Computed band gap, lattice parameter a and density for crystals with the rock-salt structure

Listed below are the band gap, lattice parameter a and density of 13 crystals with the rock-salt structure. All values are calculated, with r2SCAN+D4 as the method and VASP as the program.

| crystal | band gap (eV) | a (Å) | density (g/cm³) |
|---|---|---|---|
| LiH | 3.652 | 3.9903 | 0.831 |
| NaCl | 6.122 | 5.5538 | 2.266 |
| NaF | 7.442 | 4.5633 | 2.935 |
| RbBr | 4.917 | 6.9002 | 3.343 |
| AlAs | 0.000 | 5.2364 | 4.714 |
| CdS | 0.733 | 5.4373 | 5.970 |
| GaSe | 0.000 | 5.4464 | 6.113 |
| LaSb | 0.000 | 6.5393 | 6.192 |
| TmP | 0.000 | 5.5966 | 7.575 |
| TmAs | 0.000 | 5.7657 | 8.450 |
| LuS | 0.000 | 5.3361 | 9.050 |
| LuSe | 0.000 | 5.5775 | 9.721 |
| TmN | 0.000 | 4.7894 | 11.060 |

Of the crystals in the table, RbBr has the largest lattice parameter a, at 6.9002 Å, and LiH the smallest, at 3.9903 Å. The values of lattice parameter a and density do not appear to be related in any systematic way here. Although the lattice parameter a of NaCl (5.5538 Å) is close to that of LuSe (5.5775 Å), their densities differ markedly, at 2.266 g/cm³ and 9.721 g/cm³. In the series TmN 4.7894 Å, TmP 5.5966 Å, TmAs 5.7657 Å, only one element changes, moving down a single group of the periodic table, and the lattice parameter a rises at each step.